**Crystals of space group P4/mmm: calculated mean nearest-neighbour distance, density and Debye temperature**

Below are 15 crystals of space group P4/mmm with their mean nearest-neighbour distance, density and Debye temperature, as calculated using LAMMPS with EAM.

```
crystal   mean nearest-neighbour distance (Å)  density (g/cm³)  elastic Debye temperature (K)
CoCu                                     2.52            8.899                          389.9
Fe4CoNi5                                 2.51            8.496                          389.3
Fe9CoPd2                                 2.49            8.882                          411.6
ZrCu2Pd                                  2.69            9.040                          266.9
FeCoPd2                                  2.64           10.257                          339.2
CoCu2Ag                                  2.57            9.112                          288.3
Fe4CoPd5                                 2.65           10.152                          334.4
Fe2Co5Ni                                 2.51            8.607                          373.6
Al5Ni                                    2.76            3.396                          402.3
FeNi5Pt2                                 2.53           13.337                          324.9
Fe4CoPt5                                 2.62           16.257                          274.0
AlNi                                     2.45            6.264                          487.0
Fe4Ni3Pt                                 2.51           10.744                          314.5
Ta5Mo3                                   2.79           14.528                          306.3
NiAg3                                    2.75            9.993                          253.1
```

Density and Debye temperature tend to move in opposite directions here, with some exceptions. Compare FeNi5Pt2 with ZrCu2Pd. The density of FeNi5Pt2 is higher (13.337 g/cm³ against 9.040 g/cm³), yet its Debye temperature (324.9 K) is higher than that of ZrCu2Pd (266.9 K).

Ta5Mo3 and NiAg3 form a further exception. Ta5Mo3 has the higher density (14.528 g/cm³ against 9.993 g/cm³), yet its Debye temperature (306.3 K) is higher than that of NiAg3 (253.1 K). The highest Debye temperature in the table belongs to AlNi (487.0 K), the lowest to NiAg3 (253.1 K).